The table covers 8 films with (11-20) faces. Their electron affinity, minimum direct gap and ionisation energy were not measured but calculated, using HSE03 as implemented in VASP. All crystal structures came from an earlier relaxation with PBE.

```
crystal         crystal structure                    film  electron affinity (eV)  minimum direct gap (eV)  ionisation energy (eV)
BeSe(11-20)              wurtzite                  11.0 Å                     2.7                     3.81                   6.524
Al2AsP(11-20)                 R3m                   4.0 Å                     3.6                     2.73                   6.210
HgCdSe2(11-20)                  –  9 Å, Se at the surface                     4.5                     1.65                   6.113
In2PN(11-20)                 P3m1                   3.9 Å                     3.6                     2.32                   5.800
MgSnN2(11-20)                P3m1                   8.6 Å                     4.7                     0.88                   5.626
SiC(11-20)                  P-6m2                   9.3 Å                     4.2                     1.49                   5.357
GaInSb2(11-20)               P3m1                   9.1 Å                     3.7                     1.40                   5.038
SnPbSeS(11-20)                R3m                   6.4 Å                     3.9                     1.11                   4.566
```

- At the two ends of the range of ionisation energy stood BeSe(11-20) with 6.524 eV and SnPbSeS(11-20) with 4.566 eV.
- A larger minimum direct gap tended to go with a higher ionisation energy in this table.
- Not every pair followed it. GaInSb2(11-20) had a larger minimum direct gap than MgSnN2(11-20) (1.40 eV against 0.88 eV), but an ionisation energy of 5.038 eV, which was lower than the 5.626 eV of MgSnN2(11-20).